Using VASP 6.6.1 with TASK, I calculated the ionisation energy and minimum direct gap of 8 films that contain aluminium, as listed below. I used structures that had been relaxed beforehand with HSE06.

```
crystal	crystal structure	film	ionisation energy (eV)	minimum direct gap (eV)
Al4Sb2AsP(010)	Cm	10.4 Å	5.44	1.515
ZnAlAsSe(11-20)	R3m	6.0 Å	5.77	1.853
AlCdAsSe(11-20)	R3m	6.2 Å	5.61	1.895
Al4GaAsP4(010)	Cm	7.8 Å	5.97	2.319
InAlN2(010)	Pna2_1	10.0 Å	5.50	2.429
SrAlGaSe4(100)	P4/nbm	15.3 Å	6.49	3.130
NbAlO4(010)	P2_12_12	4.9 Å	6.70	3.789
Sr3Al2O6(101)	I4/mmm	3.7 Å	4.75	4.701
```

Across these crystals, knowing the minimum direct gap told little about the ionisation energy. Taking only the 4 crystals that contain arsenic, I got a mean minimum direct gap of 1.895 eV. The others gave a mean of 3.512 eV. The smallest minimum direct gap belonged to Al4Sb2AsP(010) (1.515 eV) and the largest minimum direct gap to Sr3Al2O6(101) (4.701 eV).